### Formation energy, density and mean nearest-neighbour distance of crystals that contain nitrogen, calculated values

I computed the formation energy, density and mean nearest-neighbour distance for 9 crystals that contain nitrogen with mBEEF, using VASP 6.6.1, and collect the results in the following table. I did not calculate the mean atomic mass. It is fixed by the chemical formula alone.

| crystal | structure | formation energy (eV/atom) | mean atomic mass (u) | density (g/cm³) | mean nearest-neighbour distance (Å) |
|---|---|---|---|---|---|
| In3BN4 | P-43m | 0.0116 | 51.4 | 6.83 | 1.8356 |
| LiN3 | C2/m | -0.1902 | 12.2 | 1.85 | 1.4345 |
| ScGaIn2N4 | R3m | -0.3985 | 50.0 | 7.20 | 2.2423 |
| Mg2Sc6N | Fm-3m | -0.4551 | 36.9 | 2.89 | 2.4524 |
| Ta4CrRu3N4 | I4mm | -0.5892 | 94.6 | 13.63 | 2.1062 |
| Ta4Cr3RuN4 | I4mm | -0.6630 | 86.4 | 12.99 | 2.1014 |
| Mg2AuN | R3m | -0.6965 | 64.9 | 7.66 | 2.2864 |
| Zr2HfTiN2 | Amm2 | -1.3066 | 72.8 | 8.19 | 2.1724 |
| Hf3TiN4 | P4/mmm | -1.8142 | 79.9 | 12.14 | 2.1779 |

The formation energy ranges from -1.8142 eV/atom for Hf3TiN4 up to 0.0116 eV/atom for In3BN4. Crystals with a higher formation energy mostly have a lower density. The tendency does not hold for Ta4CrRu3N4 and Zr2HfTiN2: although the formation energy of Ta4CrRu3N4 (-0.5892 eV/atom) is higher than that of Zr2HfTiN2 (-1.3066 eV/atom), the density of Ta4CrRu3N4 (13.63 g/cm³) is higher than that of Zr2HfTiN2 (8.19 g/cm³).